Here are 13 crystals of space group P3m1. For each I give the minimum optical phonon frequency, mean nearest-neighbour distance and minimum direct gap as I calculated them at the r2SCAN level with the unnamed plane-wave code.

<table>
<tr><th>crystal</th><th>min. optical phonon at Γ (cm⁻¹)</th><th>mean nearest-neighbour distance (Å)</th><th>minimum direct gap (eV)</th></tr>
<tr><td>Cd3HgTe4</td><td>19.84</td><td>2.8404</td><td>0.6</td></tr>
<tr><td>ZnCd2Se3</td><td>31.13</td><td>2.5522</td><td>1.1</td></tr>
<tr><td>Ga2In4As3P3</td><td>32.74</td><td>2.4876</td><td>0.4</td></tr>
<tr><td>Zn3Se2S</td><td>34.75</td><td>2.3969</td><td>2.0</td></tr>
<tr><td>Zn4TeSe2S</td><td>38.57</td><td>2.4362</td><td>0.9</td></tr>
<tr><td>SiGe7</td><td>53.91</td><td>2.4294</td><td>0.4</td></tr>
<tr><td>Mg3SeS2</td><td>59.75</td><td>2.4742</td><td>3.4</td></tr>
<tr><td>Li2BrCl</td><td>60.40</td><td>2.4052</td><td>5.8</td></tr>
<tr><td>AlB2Sb2As</td><td>74.22</td><td>2.2414</td><td>1.5</td></tr>
<tr><td>YAlGaN3</td><td>91.48</td><td>2.1647</td><td>1.9</td></tr>
<tr><td>Sr4AlGa3Si4H4</td><td>92.35</td><td>2.1010</td><td>1.3</td></tr>
<tr><td>MgGeSbN</td><td>109.47</td><td>2.1213</td><td>0.4</td></tr>
<tr><td>MgSiN2</td><td>219.10</td><td>1.7782</td><td>2.2</td></tr>
</table>

I get the highest minimum optical phonon frequency for MgSiN2 (219.10 cm⁻¹) and the lowest minimum optical phonon frequency for Cd3HgTe4 (19.84 cm⁻¹). As far as I can see, minimum optical phonon frequency tends to drop as mean nearest-neighbour distance rises in this set. I'd point out Mg3SeS2 and Zn3Se2S as a counterexample. Mg3SeS2 has a mean nearest-neighbour distance of 2.4742 Å and Zn3Se2S one of 2.3969 Å, while their minimum optical phonon frequencies are 59.75 cm⁻¹ and 34.75 cm⁻¹, so the minimum optical phonon frequency of Mg3SeS2 is higher.

These results don't show which of the crystals can be made. Some of them exist only on paper.